**Crystals of three elements: calculated volume per atom, density and c-axis lattice thermal conductivity at 300 K**

Here we give the volume per atom, density and c-axis lattice thermal conductivity at 300 K for 13 crystals of three elements. These are calculated values, obtained with PET-OMAD-S in UPET. Unlike the other columns, the mean atomic mass comes from the formula alone, not from the calculations.

```
crystal           volume per atom (Å³)  density (g/cm³)  c-axis lattice thermal conductivity at 300 K (W/(m K))  mean atomic mass (u)
CaBe2N2 (I4/mcm)                 10.29              2.8                                                       6                    17
NaAlO2 (R-3m)                     9.52              3.6                                                      10                    20
NaPN2 (I-42d)                    10.83              3.1                                                      12                    20
SrBe2N2 (I4/mcm)                 11.65              3.8                                                       8                    27
Sc3GaN4 (R-3m)                   10.69              5.1                                                       5                    33
YAlN2 (P3m1)                     14.01              4.3                                                      14                    36
BaBe2N2 (I4/mcm)                 13.24              4.6                                                       3                    37
Ga2InN3 (I-4m2)                  12.66              6.5                                                      52                    49
Ca2AsBr (R-3m)                   27.35              3.6                                                       1                    59
Al5Sb4As (R3m)                   27.84              4.2                                                      21                    70
InCuSe2 (P-4m2)                  24.10              5.8                                                       6                    84
InCuTe2 (P-4m2)                  29.77              6.0                                                       7                   108
Cd3HgTe4 (P3m1)                  34.36              6.3                                                       1                   131
```

No clear relation between c-axis lattice thermal conductivity at 300 K and mean atomic mass shows up in this table. In CaBe2N2 6 W/(m K), SrBe2N2 8 W/(m K), BaBe2N2 3 W/(m K), only one element changes down a group, yet the c-axis lattice thermal conductivity at 300 K neither rises nor falls throughout.